**Results for crystals that contain oxygen: density and mean nearest-neighbour distance**

Below are the density and mean nearest-neighbour distance of 11 crystals that contain oxygen. They were calculated, not measured. The method was PET-OMAD-S+D3(BJ), and the program was UPET. Mean atomic masses come from the formulas alone. No calculation was needed for them.

```
crystal            mean atomic mass (u)  density (g/cm³)  mean nearest-neighbour distance (Å)
HfSnO4 (Cmmm)                      60.2              8.2                                 2.06
SrCaTi2O6 (I-42m)                  31.9              4.8                                 2.04
Mg2SnO4 (spinel)                   33.0              5.0                                 1.99
Ca2ZrTiO6 (Amm2)                   31.5              4.2                                 1.98
YAl2InO6 (R32)                     35.4              6.0                                 1.93
TiGe3O8 (C2/m)                     32.8              5.7                                 1.89
MgSiO3 (R-3)                       20.1              3.8                                 1.81
HfSi3O8 (C2/m)                     32.6              6.2                                 1.80
MgSiO3 (Pbcn)                      20.1              3.1                                 1.70
HfSi4GeO12 (C2)                    30.9              3.8                                 1.65
CrO3 (Ama2)                        25.0              3.0                                 1.61
```

Sorted by mean nearest-neighbour distance, the table starts with CrO3 at 1.61 Å. It ends with HfSnO4 at 2.06 Å. In most pairs of crystals, the one with the larger mean nearest-neighbour distance also has the higher mean atomic mass. An exception appears with SrCaTi2O6 and YAl2InO6. With 2.04 Å, SrCaTi2O6 has the larger mean nearest-neighbour distance, while YAl2InO6 has 1.93 Å. The mean atomic mass of SrCaTi2O6, 31.9 u, is lower than the 35.4 u of YAl2InO6.